Using LDA in FLEUR, we calculated the maximum atomic spin moment and degree of spin polarisation near the Fermi level of 14 crystals that contain oxygen, and the results are listed below. The structures used here had been relaxed beforehand with a different method, PBE. The mean atomic mass is not a calculated result. It follows directly from the formula.

```
crystal,structure,mean atomic mass (u),max. spin moment of an atom (μB),degree of spin polarisation (%)
Sr2RhO4,I4/mmm,48.9,0.2,6.01
Sr2PdIrO6,I4/m,57.0,0.7,9.19
Ca2NbVO6,P4/mmm,32.0,0.4,11.09
SrCaRu2O6,P4/mmm,42.6,0.5,11.86
CaRuO3,I4/mcm,37.8,0.6,17.18
Ca2NbMnO6,P4/mmm,32.4,2.9,27.19
Sr2NbRuO6,I4/m,46.5,0.4,28.64
SrCaFe2O6,P4/mmm,33.5,2.6,32.23
Ca2NbFeO6,P4/mmm,32.5,2.4,45.79
VO2,P4_2/mnm,27.6,0.8,56.52
FeO,rock salt,35.9,3.6,82.95
VO2,I4_1/amd,27.6,0.9,90.21
CdCoO2,P4/mmm,50.8,2.6,95.64
Ba2CoMoO6,Fm-3m,52.6,2.6,99.58
```

The table spans degree of spin polarisation near the Fermi level values from 6.01 % for Sr2RhO4 up to 99.58 % for Ba2CoMoO6. On the whole, maximum atomic spin moment and degree of spin polarisation near the Fermi level go together here: where the maximum atomic spin moment is larger, the degree of spin polarisation near the Fermi level is usually higher too. Exceptions exist. For Ca2NbMnO6, the maximum atomic spin moment is 2.9 μB and the degree of spin polarisation near the Fermi level 27.19 %, for VO2 (I4_1/amd) they are 0.9 μB and 90.21 %, so the maximum atomic spin moment of Ca2NbMnO6 is larger while its degree of spin polarisation near the Fermi level is lower. Likewise, the maximum atomic spin moment of Sr2PdIrO6 (0.7 μB) is larger than that of Sr2NbRuO6 (0.4 μB), yet the degree of spin polarisation near the Fermi level of Sr2PdIrO6 is lower, at 9.19 % against 28.64 %. A mean degree of spin polarisation near the Fermi level of 17.59 % applies to the 5 crystals that contain strontium, against 58.46 % for all other entries.